SevenNet was used with SevenNet-0 to calculate the elastic constant C12 and transverse speed of sound of the 11 crystals that contain antimony tabulated below.

```
crystal          structure  C12 (GPa)  transverse speed of sound (km/s)
VFeSb         half-Heusler      94.56                               1.5
BSbO4             I4_1/amd      20.90                               4.4
LiScRhSb             F-43m     111.30                               1.7
ScAl2SbO6               R3     127.47                               3.9
Gd2AuSb4             P-4m2      72.00                               1.2
Cu5HgSbO6            P-31c     116.54                               1.6
TiCoSb        half-Heusler      85.55                               2.1
RhSb3                 Im-3      67.74                               1.7
Ti2Sb2O7             Fd-3m     114.95                               3.4
Ag3SbO4              P-43n      63.45                               1.3
Al2Ga3Sb2As3         I-4m2      29.45                               2.1
```

Of the crystals listed, BSbO4 has the lowest elastic constant C12 (20.90 GPa) and ScAl2SbO6 the highest (127.47 GPa). No consistent link between elastic constant C12 and transverse speed of sound is apparent in these data. Cu5HgSbO6 and Ti2Sb2O7 have nearly the same elastic constant C12 (116.54 GPa and 114.95 GPa) but clearly different values of transverse speed of sound (1.6 km/s and 3.4 km/s).